Crystals that contain copper: density, elastic constant C12 and basal-plane Drude plasma energy

This section collects density, elastic constant C12 and basal-plane Drude plasma energy for 15 crystals that contain copper. All values are my own PBEsol results from VASP.

```
crystal	structure	density (g/cm³)	C12 (GPa)	basal-plane Drude plasma energy (eV)
AlCuPt2	P4/mmm	14.662	160	3.71
Sr2NiCuSb2	P-6m2	5.990	58	3.88
Sr2NiCuP2	P-6m2	5.036	62	4.21
TiCuMo	P4/nmm	8.080	145	4.95
InNi2Cu	I4/mmm	9.612	124	5.15
Cu2PtRh	I4/mmm	13.633	185	5.78
NiCu2Ag	P4mm	9.818	108	5.86
NiCuRu	I4mm	10.460	170	5.93
Co3Cu	P4/mmm	9.396	105	6.40
FeCu	P4/mmm	8.803	54	6.79
CuRu3	P-6m2	11.665	185	7.28
CuIr2W	P4/mmm	18.937	136	7.83
InCu2Sn	P-6m2	8.248	87	8.35
AlCuAg2	I-4m2	8.584	143	8.44
CuAg	WC type	10.005	119	8.59
```

I see a general tendency for elastic constant C12 and density to increase together. The tendency does not hold for TiCuMo and NiCu2Ag. Although TiCuMo has the higher elastic constant C12, 145 GPa compared with 108 GPa, its density of 8.080 g/cm³ is lower than the 9.818 g/cm³ of NiCu2Ag.